# Values of formation energy, mean nearest-neighbour distance and density in crystals of space group Pmma

This table covers 7 crystals of space group Pmma. Their formation energy, mean nearest-neighbour distance and density were obtained from calculations with LDA in VASP 6.6.1. The mean atomic mass is determined by the formula and is independent of the calculations.

<table>
<tr><th>crystal</th><th>formation energy (eV/atom)</th><th>mean nearest-neighbour distance (Å)</th><th>mean atomic mass (u)</th><th>density (g/cm³)</th></tr>
<tr><td>SiSn</td><td>0.1414</td><td>2.496</td><td>73</td><td>4.66</td></tr>
<tr><td>ZrHfNb2W2</td><td>−0.0470</td><td>2.823</td><td>137</td><td>12.44</td></tr>
<tr><td>ZrHfTa2W2</td><td>−0.0716</td><td>2.816</td><td>167</td><td>15.04</td></tr>
<tr><td>ZrHfV2W2</td><td>−0.1027</td><td>2.735</td><td>123</td><td>12.38</td></tr>
<tr><td>TaNbSi4</td><td>−0.4169</td><td>2.500</td><td>64</td><td>7.33</td></tr>
<tr><td>Zr3HfSi4</td><td>−0.6171</td><td>2.712</td><td>71</td><td>6.87</td></tr>
<tr><td>TiPtSi2</td><td>−0.6604</td><td>2.557</td><td>75</td><td>9.01</td></tr>
</table>

Among the crystals listed, ZrHfNb2W2 has the largest mean nearest-neighbour distance, at 2.823 Å, and SiSn the smallest mean nearest-neighbour distance, at 2.496 Å. Where the density is higher, the mean nearest-neighbour distance is usually larger too. One departure from the trend concerns ZrHfTa2W2 and ZrHfNb2W2. The density is 15.04 g/cm³ for ZrHfTa2W2 and 12.44 g/cm³ for ZrHfNb2W2, while the mean nearest-neighbour distance is 2.816 Å and 2.823 Å respectively, so the mean nearest-neighbour distance of ZrHfTa2W2 is smaller. Along the series ZrHfV2W2 2.735 Å, ZrHfNb2W2 2.823 Å, ZrHfTa2W2 2.816 Å, in which a single element descends one group, the mean nearest-neighbour distance changes direction along the way.

Measured volumes are usually a little larger than those from LDA, so densities from LDA are slightly too high.